**Calculated density, mean nearest-neighbour distance and formation energy for crystals of space group Pmn2_1**

For 10 crystals of space group Pmn2_1, the table reports the density, mean nearest-neighbour distance and formation energy, computed at the PBEsol level in VASP 6.6.1. The mean atomic mass is determined by the formula and is therefore independent of the method used.

| crystal | density (g/cm³) | mean atomic mass (u) | mean nearest-neighbour distance (Å) | formation energy (eV/atom) |
|---|---|---|---|---|
| ZrIr2MoSi2 | 11.72 | 104.63 | 2.49 | -0.880 |
| TaSO | 8.30 | 76.34 | 2.10 | -1.678 |
| Ti2NiPtSi2 | 8.18 | 67.61 | 2.42 | -0.991 |
| NbTeO | 7.43 | 78.83 | 2.29 | -1.325 |
| GaBSbN | 6.13 | 54.08 | 1.84 | 0.010 |
| GaBAsN | 5.60 | 42.37 | 1.79 | -0.300 |
| AgGaS2 | 4.73 | 60.43 | 2.29 | -0.428 |
| GaBPN | 4.49 | 31.38 | 1.76 | -0.483 |
| ZnCu2SiS4 | 4.12 | 43.60 | 2.19 | -0.594 |
| Al2SbAs | 4.01 | 62.66 | 2.51 | -0.251 |

Within the table, the density is highest for ZrIr2MoSi2, at 11.72 g/cm³, and lowest for Al2SbAs, at 4.01 g/cm³. As a tendency, the density is higher for crystals whose mean atomic mass is higher. One case that departs from this is Al2SbAs, whose mean atomic mass of 62.66 u exceeds the 42.37 u of GaBAsN, while its density of 4.01 g/cm³ is lower than the 5.60 g/cm³ of GaBAsN. The atoms of Al2SbAs take up more room than those of GaBAsN (25.944 Å³ against 12.562 Å³ per atom). This is the reason Al2SbAs is the less dense of the two, even though its atoms are heavier. Averaged over the 3 crystals that contain silicon, the density is 8.01 g/cm³, while the remaining crystals average 5.81 g/cm³.